The table lists the maximum atomic spin moment, degree of spin polarisation near the Fermi level and density of states near the Fermi level of 14 crystals of two elements, all calculated with r2SCAN in Quantum ESPRESSO 7.5. The crystal structures had been relaxed with PBE before these calculations.

| crystal | structure | max. spin moment of an atom (μB) | degree of spin polarisation (%) | DOS within 0.2 eV of the Fermi level (states/eV per atom) |
|---|---|---|---|---|
| MnO | wurtzite | 4.1 | 100 | 0.026 |
| CoF3 | R-3c | 3.1 | 100 | 0.748 |
| Ni3Pd | Cmmm | 0.9 | 80 | 1.357 |
| BeCo | CsCl type | 0.8 | 78 | 0.867 |
| FeNi5 | P-3m1 | 3.1 | 76 | 1.160 |
| RuH3 | R-3c | 0.5 | 69 | 0.253 |
| TiCo | CsCl type | 1.5 | 66 | 0.547 |
| FeCo5 | P-3m1 | 3.0 | 64 | 0.676 |
| V2S5 | Cmmm | 1.1 | 64 | 0.410 |
| CoRu | CsCl type | 2.3 | 61 | 0.582 |
| ScNi5 | P6/mmm | 0.5 | 56 | 0.773 |
| FeB | Pnma | 2.3 | 49 | 0.463 |
| Co3Ir | Pmm2 | 2.1 | 43 | 0.814 |
| FePt5 | P-3m1 | 3.4 | 18 | 1.049 |

In these data, the degree of spin polarisation near the Fermi level does not follow the density of states near the Fermi level in any clear way.